For 12 crystals with the Heusler structure, the Fermi velocity, density and volume per atom given below were calculated with PBEsol in GPAW.

```
crystal,mean Fermi velocity (×10⁵ m/s),density (g/cm³),volume per atom (Å³)
Ca2LiIn,3.49,3.03,27.690
Ca2LiAl,3.51,1.77,26.743
Ca2LiGa,3.34,2.55,25.506
Sc2ZnPt,4.49,8.30,17.516
LiSc2Rh,4.00,4.85,17.111
ScPd2Sn,4.93,9.14,17.103
LiTa2Mo,4.16,12.09,15.965
InNi2Sn,8.28,9.65,15.092
ScNi2Sn,3.77,7.94,14.689
TlFeCo2,5.08,11.87,13.222
Co2PtGe,2.46,12.76,12.541
LiNi2Ge,4.83,7.38,11.073
```

The volume per atom ranges from 11.073 Å³ for LiNi2Ge to 27.690 Å³ for Ca2LiIn. The volume per atom broadly decreases as the density increases across the table. Compared with LiNi2Ge, LiTa2Mo has a higher density (12.09 g/cm³ against 7.38 g/cm³) but a larger volume per atom (15.965 Å³ against 11.073 Å³), contrary to the trend. LiTa2Mo has the larger volume per atom, yet its density exceeds that of LiNi2Ge. The cause is the mean atomic mass, 116 u against 49 u, which enters the density as the numerator over the volume per atom.